# Data for crystals of two elements: Fermi velocity, basal-plane Drude plasma energy and basal-plane product of resistivity and mean free path

Calculations with AM05 in VASP 6.6.1 were performed for 8 crystals of two elements, and the resulting Fermi velocity, basal-plane Drude plasma energy and basal-plane product of resistivity and mean free path are collected in the table below.

| crystal | structure | mean Fermi velocity (×10⁵ m/s) | basal-plane Drude plasma energy (eV) | basal-plane product of resistivity and mean free path (×10⁻¹⁶ Ω m²) |
|---|---|---|---|---|
| VB2 | P6/mmm | 5.0 | 5.9 | 7.5 |
| NiCu | P4/mmm | 2.8 | 6.1 | 5.9 |
| AuPd | P4/mmm | 5.2 | 6.8 | 8.2 |
| AlNi | P4/mmm | 7.1 | 7.2 | 7.4 |
| NbRh | P4/mmm | 6.2 | 7.7 | 5.7 |
| CuAu | P4/mmm | 9.7 | 7.9 | 8.6 |
| AgAu | P4/mmm | 12.0 | 8.4 | 9.1 |
| TaRe2 | CdI2 type | 6.2 | 8.4 | 5.3 |

For most entries, a higher Fermi velocity is accompanied by a higher basal-plane Drude plasma energy. AlNi and TaRe2 run against this tendency. Although AlNi has the higher Fermi velocity (7.1 ×10⁵ m/s, compared with 6.2 ×10⁵ m/s for TaRe2), its basal-plane Drude plasma energy of 7.2 eV is lower than the 8.4 eV of TaRe2. Of the crystals listed, AgAu has the highest Fermi velocity, at 12.0 ×10⁵ m/s, and NiCu the lowest, at 2.8 ×10⁵ m/s.